For this report I calculated the minimum direct gap, electron affinity and ionisation energy of 7 films with (110) faces with PW91, using GPAW, and the results are collected in the table. Before these calculations, I had relaxed the crystal structures with PBE.

| crystal | crystal structure | film | minimum direct gap (eV) | electron affinity (eV) | ionisation energy (eV) |
|---|---|---|---|---|---|
| LiBO2(110) | I-42d | 7.4 Å | 5.65 | 1.132 | 6.533 |
| Li2O(110) | antifluorite | 8.2 Å | 3.35 | 1.515 | 4.854 |
| InSb(110) | zinc blende | 9.4 Å | 0.76 | 3.698 | 4.458 |
| SiO2(110) | rutile | 12.0 Å | 3.95 | 4.098 | 8.049 |
| SiGeO4(110) | C222_1 | 15.2 Å | 4.14 | 4.173 | 8.290 |
| GaN(110) | zinc blende | 8.0 Å | 1.58 | 4.348 | 5.809 |
| CdS(110) | zinc blende | 16.8 Å | 1.36 | 4.735 | 6.094 |

Crystals with a larger minimum direct gap mostly have a higher ionisation energy as well, though this is a tendency and not a strict rule. I noticed at least one case that does not fit. With 3.35 eV, the minimum direct gap of Li2O(110) is larger than the 1.36 eV of CdS(110), but the ionisation energy of Li2O(110) is lower, at 4.854 eV against 6.094 eV. For the 4 crystals that contain oxygen, I got a mean minimum direct gap of 4.27 eV, compared with 1.23 eV for all other crystals in the table. The minimum direct gap ranges from 0.76 eV for InSb(110) to 5.65 eV for LiBO2(110).